The 7 crystals of space group C2 in the table are listed with their estimated Vickers hardness, transverse speed of sound, formation energy and longitudinal speed of sound. These were obtained from calculations with PET-OMAD-S+D3(BJ) in UPET 0.3.1.

```
crystal         estimated Vickers hardness (GPa)  transverse speed of sound (km/s)  formation energy (eV/atom)  longitudinal speed of sound (km/s)
AlGaInSbAs2                                    4                              2.23                      -0.148                                 4.3
Al3GaIn2Sb2As4                                 4                              2.28                      -0.154                                 4.4
AlGa3In2Sb2As4                                 4                              2.18                      -0.132                                 4.2
Al3InSb2As2                                    4                              2.48                      -0.149                                 4.6
Al2In4B2Sb3As5                                 5                              2.33                       0.069                                 4.4
Al2Ga4P5N                                      7                              3.54                      -0.451                                 6.4
Al2Ga4PN5                                     13                              4.12                      -0.716                                 7.5
```

In most cases, a crystal whose longitudinal speed of sound is higher has a lower formation energy. Al2In4B2Sb3As5 and AlGaInSbAs2 run against this tendency. Al2In4B2Sb3As5 has the higher longitudinal speed of sound, 4.4 km/s against 4.3 km/s, but its formation energy, 0.069 eV/atom, is higher than the -0.148 eV/atom of AlGaInSbAs2.